For 14 crystals that contain chromium, the Young's modulus, volume per atom and Debye temperature were calculated with PET-OMat-S, using UPET 0.3.1. The results are given in the following table.

```
crystal            Young's modulus (GPa)  volume per atom (Å³)  elastic Debye temperature (K)
TiCrN (P3m1)                         229                  10.9                          585.9
MnCrSe2 (P-3m1)                       66                  18.9                          267.3
CrGaP (P-62m)                        122                  13.2                          375.4
TiCrSe2 (P-3m1)                      114                  17.9                          350.6
Cr3FeC4 (Pmmm)                       420                   8.4                          830.7
MnCrCd2Pt2 (Cm)                       45                  21.2                          157.5
V3Cr2N5 (C2/m)                       296                   8.8                          689.6
CrFePt2 (P4/mmm)                     325                  13.3                          413.1
Cr4GeS8 (F-43m)                      130                  16.3                          458.6
CrW3Mo2N6 (R3)                       535                   9.8                          644.6
TiCrN2 (P4/mmm)                      330                   9.2                          756.4
Zn2CrAl3S8 (R-3m)                    108                  18.2                          443.2
ZrTi3CrN5 (Cm)                       348                  10.1                          745.1
ZrCrN2 (P-6)                         250                  10.9                          577.1
```

A higher Debye temperature mostly goes together with a smaller volume per atom in this table. Cr4GeS8 and CrGaP do not follow the tendency. The Debye temperature is 458.6 K for Cr4GeS8 and 375.4 K for CrGaP, so higher for Cr4GeS8, while the volume per atom of Cr4GeS8 (16.3 Å³) is larger than that of CrGaP (13.2 Å³).